# Maximum gap near the Fermi level and distance to the site's neighbours for a set of point defects in crystals that contain germanium

The table lists the maximum gap near the Fermi level and distance to the site's neighbours of 10 point defects in crystals that contain germanium. All values were calculated with PBE in the unnamed code.

```
crystal    crystal structure                             defect  max. gap near the Fermi level (eV)  mean distance to neighbours (Å)
SiGe                wurtzite          P-doped, cell of 48 atoms                                 0.2                           2.3653
InGeBiTe4                  –  Pb-doped, sheet, cell of 28 atoms                                 0.4                           3.2472
CaHgGeSe3                P-6         Al-doped, cell of 36 atoms                                 0.6                           2.3130
SiGe5AsP5                  –                     6.67% S, sheet                                 1.3                           2.3453
GeS                        –  Al-doped, sheet, cell of 32 atoms                                 1.3                           2.3615
Si2GeN4                   Cc          V-doped, cell of 28 atoms                                 1.4                           1.8748
Ge2SiN4                   Pm                             25% Sb                                 1.5                           2.0771
Si3GeO8                 C2/m                            6.25% F                                 2.4                           1.9537
Si2GeO6                   C2                            2.78% N                                 2.8                           1.7797
Si5GeN8                   Pm          O-doped, cell of 42 atoms                                 3.3                           1.8418
```

The maximum gap near the Fermi level is largest for O-doped Si5GeN8, with 3.3 eV. It is smallest for P-doped SiGe, with 0.2 eV. Sorting by maximum gap near the Fermi level roughly sorts by distance to the site's neighbours in the opposite direction. The match is not exact.

Al-doped GeS and Al-doped CaHgGeSe3 do not fit the tendency. The maximum gap near the Fermi level is 1.3 eV for Al-doped GeS and 0.6 eV for Al-doped CaHgGeSe3. The distance to the site's neighbours is 2.3615 Å for Al-doped GeS and 2.3130 Å for Al-doped CaHgGeSe3, so the distance to the site's neighbours of Al-doped GeS is larger. Averaged over the 7 crystals that contain silicon, the maximum gap near the Fermi level is 1.8 eV. Averaged over all others, it is 0.8 eV.